# Calculated lattice parameter a, density and density of states near the Fermi level of crystals of space group I4/mmm that contain iridium

Here we summarize PBE calculations in GPAW of the lattice parameter a, density and density of states near the Fermi level for 8 crystals of space group I4/mmm that contain iridium. Only the mean atomic mass is not a calculated result. It is obtained from the chemical formula.

```
crystal   a (Å)  mean atomic mass (u)  density (g/cm³)  DOS within 0.2 eV of the Fermi level (states/eV per atom)
Ni2IrSi6   3.92                 53.12            6.231                                                       0.18
Sr2IrO4    3.94                 61.64            7.236                                                       0.55
Cu3Ir      3.74                 95.71           12.466                                                       0.83
LaIr2Si2   4.14                115.90           10.802                                                       0.38
LuIr2Si2   4.06                123.12           12.527                                                       0.33
NiCuIr2    3.79                126.67           16.122                                                       1.45
PdIr2      2.75                163.62           18.430                                                       1.32
Ta3NbIr4   4.07                175.58           18.141                                                       0.78
```

On the whole, a higher density goes with a higher mean atomic mass, but not in every case. One exception is Cu3Ir, with a density of 12.466 g/cm³ and a mean atomic mass of 95.71 u, compared with LaIr2Si2, with a density of 10.802 g/cm³ and a mean atomic mass of 115.90 u. Its density is higher, but its mean atomic mass is lower. For LaIr2Si2 the atoms are heavier than for Cu3Ir, but the volume per atom is larger as well, 17.8 Å³ against 12.7 Å³. This extra room is what makes LaIr2Si2 the less dense crystal.